The following table holds calculated values. It gives the density, effective hole mass and volume per atom for 10 crystals of space group P-4m2. The calculations used LAK in VASP.

```
crystal,density (g/cm³),hole mass (mₑ),volume per atom (Å³)
GaAlP2,3.15,0.32,20.89
GaBP2,3.67,0.26,16.10
Al2SbAs,3.85,0.23,27.02
AlInAs2,4.57,0.19,26.51
GaAlN2,4.65,0.56,11.13
ScNbO4,5.07,1.34,11.03
YGaN2,5.14,1.50,15.06
GaInN2,6.35,0.23,13.89
ScTaO4,7.40,1.33,10.85
LuTaO4,10.26,1.48,11.33
```

The table shows a tendency. The volume per atom mostly falls as the density grows. Al2SbAs and GaAlP2 go against this tendency. The density of Al2SbAs is higher, at 3.85 g/cm³ against 3.15 g/cm³. Yet its volume per atom is larger, at 27.02 Å³ against 20.89 Å³. The higher density of Al2SbAs comes from its heavier atoms. Their mean mass is 62.66 u, against 39.66 u for GaAlP2. This holds although Al2SbAs has the larger volume per atom. Density is the ratio of mean atomic mass to volume per atom. The tendency also fails for AlInAs2 and GaBP2. Here AlInAs2 has a higher density (4.57 g/cm³ versus 3.67 g/cm³). Its volume per atom, however, is larger (26.51 Å³ versus 16.10 Å³). Why is AlInAs2 the denser crystal? Its atoms take up more room than those of GaBP2. But they are also heavier, with a mean mass of 72.91 u against 35.62 u. Density equals mean atomic mass over volume per atom. The larger mass outweighs the larger volume. The 4 crystals that contain aluminium have a mean volume per atom of 21.39 Å³. The remaining crystals have a mean of 13.04 Å³.